Lead-doped crystals: change in volume per atom and distance to the site's neighbours

This table contains calculated values of change in volume per atom and distance to the site's neighbours for 13 lead-doped crystals. All calculations were done in the unnamed plane-wave code using HSE06.

| crystal | crystal structure | defect | change in volume (%) | mean distance to neighbours (Å) |
|---|---|---|---|---|
| Y5Si3 | P6_3/mcm | Pb-doped, cell of 32 atoms | 1.543 | 3.2788 |
| Au5Sn | R32 | Pb-doped, cell of 24 atoms | 4.067 | 3.1256 |
| Ta2GaC | P6_3/mmc | Pb-doped, cell of 32 atoms | 1.691 | 3.0077 |
| BaMg2Ge2 | I4/mmm | Pb-doped, cell of 25 atoms | 2.053 | 2.9589 |
| Ti3In | P6_3/mmc | Pb-doped, cell of 24 atoms | 0.345 | 2.9521 |
| ZnSe | wurtzite | Pb-doped, cell of 36 atoms | 3.217 | 2.8687 |
| InPd3 | I4/mmm | Pb-doped, cell of 32 atoms | 0.528 | 2.8612 |
| AlRu | CsCl type | Pb-doped, cell of 32 atoms | 2.615 | 2.8006 |
| TaAs | I4_1md | Pb-doped, cell of 36 atoms | 1.686 | 2.7350 |
| CuAsS | Pnma | Pb-doped, cell of 48 atoms | 1.283 | 2.7043 |
| CaF2 | fluorite | Pb-doped, cell of 48 atoms | 1.812 | 2.5030 |
| Sc6TeO12 | R-3 | Pb-doped, cell of 38 atoms | 2.458 | 2.2969 |
| AlAgO2 | R-3m | Pb-doped, cell of 28 atoms | 7.203 | 2.1925 |

Comparing the change in volume per atom with the distance to the site's neighbours for these crystals gives no clear relation. The largest distance to the site's neighbours in the table is that of Pb-doped Y5Si3, 3.2788 Å, and the smallest is that of Pb-doped AlAgO2, 2.1925 Å.